We calculate lattice parameter c and elastic constant C12 for 8 crystals of space group P-31m with r2SCAN, running VASP 6.6.1, and list the results below.

| crystal | c (Å) | C12 (GPa) |
|---|---|---|
| CdAs2O6 | 4.9128 | 150.7 |
| CaAs2O6 | 5.1076 | 127.1 |
| SrPt2O6 | 5.2999 | 124.6 |
| SrPd2O6 | 5.3846 | 108.8 |
| PbSb2O6 | 5.4056 | 118.3 |
| SrAs2O6 | 5.4650 | 114.9 |
| SrNi2O6 | 5.5096 | 108.0 |
| PbAs2O6 | 5.5235 | 117.8 |

- For the elastic constant C12, CdAs2O6 leads the table with 150.7 GPa, and SrNi2O6 comes last with 108.0 GPa.
- The lattice parameter c and the elastic constant C12 tend to move in opposite directions: a larger lattice parameter c usually comes with a lower elastic constant C12.
- PbAs2O6 and SrPd2O6 do not fit the tendency. With the larger lattice parameter c (5.5235 Å against 5.3846 Å), PbAs2O6 still has the higher elastic constant C12 (117.8 GPa against 108.8 GPa).
- The 4 crystals that contain strontium have a mean elastic constant C12 of 114.1 GPa. The others average 128.5 GPa.
- We follow one element down its group while the rest stays fixed: SrNi2O6 108.0 GPa, SrPd2O6 108.8 GPa, SrPt2O6 124.6 GPa. The elastic constant C12 grows at every step.